### Calculated formation energy, volume per atom and band gap of crystals of space group Immm that contain silicon

This table covers 8 crystals of space group Immm that contain silicon. For each of them it gives the formation energy, volume per atom and band gap. The values come from r2SCAN calculations run in VASP 6.6.1.

```
crystal     formation energy (eV/atom)  volume per atom (Å³)  band gap (eV)
WSi3O8                           −2.49                   8.7          0.207
ZrHfSi2O8                        −3.17                  10.2          2.181
SiSn3O8                          −2.06                  11.0          2.254
Hf2SiSnO8                        −3.05                  11.1          3.394
NbMo3SiC3                         0.29                  11.9          0.000
Co4NiSi10                        −0.43                  12.5          0.000
Ta3NbSiC3                        −0.24                  12.6          0.000
Co2Ni3Si10                       −0.42                  12.7          0.000
```

Where the band gap is larger, the formation energy is mostly lower. Compare SiSn3O8 with WSi3O8. SiSn3O8 has the larger band gap of the two, 2.254 eV against 0.207 eV. Its formation energy is still higher, −2.06 eV/atom against −2.49 eV/atom. This pair is an exception.